## Results for films with (11-20) faces that contain nitrogen: band gap and ionisation energy

The table lists the band gap and ionisation energy of 8 films with (11-20) faces that contain nitrogen, as calculated with r2SCAN in the unnamed plane-wave code. Before these calculations, the structures were relaxed with PBE.

| crystal | crystal structure | film | band gap (eV) | ionisation energy (eV) |
|---|---|---|---|---|
| In4P3N(11-20) | R3m | 8.1 Å | 1.046 | 5.5 |
| GaInN2(11-20) | R3m | 10.2 Å | 0.865 | 5.5 |
| GaInAsN(11-20) | R3m | 7.4 Å | 0.261 | 4.8 |
| ScInN2(11-20) | R-3m | 6.5 Å | 0.246 | 4.4 |
| Ga2AsN(11-20) | R3m | 3.6 Å | 2.267 | 5.7 |
| Al5P3N2(11-20) | R3m | 5.4 Å | 1.004 | 5.5 |
| AlGaPN(11-20) | R3m | 3.5 Å | 0.909 | 5.0 |
| In5As4N(11-20) | R3m | 6.3 Å | 0.689 | 5.1 |

Ga2AsN(11-20) shows the highest ionisation energy of the table and ScInN2(11-20) the lowest. Where the band gap is larger, the ionisation energy is usually higher too. An exception is seen for AlGaPN(11-20) and GaInN2(11-20): AlGaPN(11-20) has the larger band gap of the two (0.909 eV against 0.865 eV), yet its ionisation energy is lower (5.0 eV against 5.5 eV).